In SevenNet, with SevenNet-l3i5, the volume per atom, formation energy and density were calculated for 17 crystals of space group Imm2 that contain phosphorus, and the table reports the results.

| crystal | volume per atom (Å³) | formation energy (eV/atom) | density (g/cm³) |
|---|---|---|---|
| In5Sb2As2P | 31.55 | −0.1802 | 5.26 |
| In5AsP4 | 27.04 | −0.2273 | 4.75 |
| AlIn2P2N | 19.99 | −0.2431 | 4.60 |
| Ga5Sb2As2P | 25.17 | −0.2559 | 5.10 |
| Al5Sb2As2P | 25.61 | −0.3639 | 3.63 |
| Ga4InP5 | 21.88 | −0.3736 | 4.16 |
| Ga3As2P | 22.65 | −0.3754 | 4.77 |
| AlGaInP3 | 22.65 | −0.4217 | 3.72 |
| AlGa2P2N | 16.87 | −0.4319 | 3.98 |
| AlGa2As2P | 22.60 | −0.4397 | 4.25 |
| Al2Ga3As2P3 | 21.82 | −0.4667 | 3.85 |
| Al3As2P | 22.46 | −0.5540 | 3.23 |
| Al5AsP4 | 21.27 | −0.6174 | 2.61 |
| Zn3Ge3P4F4 | 18.30 | −0.7897 | 3.98 |
| TaNbAsP | 17.03 | −0.7978 | 9.26 |
| TaNbP2 | 16.05 | −0.9734 | 8.69 |
| Sn2Pb4P2O13 | 13.00 | −1.4547 | 8.13 |

Where the formation energy is higher, the volume per atom is usually larger too. With a formation energy of −0.2431 eV/atom, AlIn2P2N exceeds AlGaInP3 (−0.4217 eV/atom) in this respect, yet the volume per atom of AlIn2P2N, 19.99 Å³, is smaller than that of AlGaInP3, 22.65 Å³. For Al5Sb2As2P 25.61 Å³, Ga5Sb2As2P 25.17 Å³, In5Sb2As2P 31.55 Å³, which differ only in one element taken further down its group, the volume per atom shows no steady trend.